Calculations with CHGNet 0.3.0 in the chgnet package give the mean nearest-neighbour distance and lattice parameter b listed below for 14 crystals of space group Pmc2_1. Unlike the other columns, the mean atomic mass is not calculated but taken from the formula.

```
crystal,mean nearest-neighbour distance (Å),b (Å),mean atomic mass (u)
Pb2TeSe,2.955,7.65,155.24
ZrHfPdPtSi2,2.578,7.56,104.56
ZrTiSi2,2.544,5.22,48.82
HfTiSi2,2.535,5.16,70.63
AlInP2,2.421,6.89,50.94
AlGaAsP,2.402,6.88,50.65
GaAlP2,2.382,6.74,39.66
CoNiGe2,2.342,5.74,65.72
ZnCdGeO4,2.012,5.34,44.92
MgZnO2,1.994,5.69,30.42
InAlN2,1.976,5.84,42.45
ZnCdSiO4,1.922,5.24,38.55
GaAlN2,1.919,5.50,31.18
SrCaC2O6,1.535,6.49,24.77
```

The mean nearest-neighbour distance is largest for Pb2TeSe, at 2.955 Å, and smallest for SrCaC2O6, at 1.535 Å. The table shows a tendency for the mean atomic mass to be higher in crystals whose mean nearest-neighbour distance is larger. An exception is found in ZrTiSi2 and CoNiGe2: although the mean nearest-neighbour distance of ZrTiSi2 is larger (2.544 Å against 2.342 Å), its mean atomic mass is lower than that of CoNiGe2 (48.82 u against 65.72 u). Although the mean nearest-neighbour distance of ZrHfPdPtSi2 (2.578 Å) is close to that of ZrTiSi2 (2.544 Å), their mean atomic mass differs clearly: 104.56 u against 48.82 u.